### Densities of states near the Fermi level for a set of crystals that contain germanium

Below are 9 crystals that contain germanium with their densities of states near the Fermi level. The values come from calculations with LDA, run in FLEUR. The geometries used here were relaxed with another method, r2SCAN. Mean atomic mass is fixed by the formula. It is not an output of the calculations.

| crystal | structure | DOS within 0.2 eV of the Fermi level (states/eV per atom) | mean atomic mass (u) |
|---|---|---|---|
| SiGe2Pb | P-4m2 | 0.10 | 95.14 |
| Ti3Ta3SiGe2 | P-62m | 0.80 | 95.53 |
| GeC | rock salt | 0.43 | 42.32 |
| V3Ge | P6_3/mmc | 1.55 | 56.36 |
| PdGe | Pnma | 0.27 | 89.53 |
| InAuGe | half-Heusler | 0.38 | 128.14 |
| SiGe2Sn3 | P3m1 | 0.03 | 88.25 |
| Ge4SnPb | P3m1 | 0.13 | 102.74 |
| SrZn2Ge2 | I4/mmm | 0.24 | 72.73 |

No clear tendency connects the mean atomic mass with the density of states near the Fermi level in these crystals. The density of states near the Fermi level ranges from 0.03 states/eV per atom for SiGe2Sn3 to 1.55 states/eV per atom for V3Ge.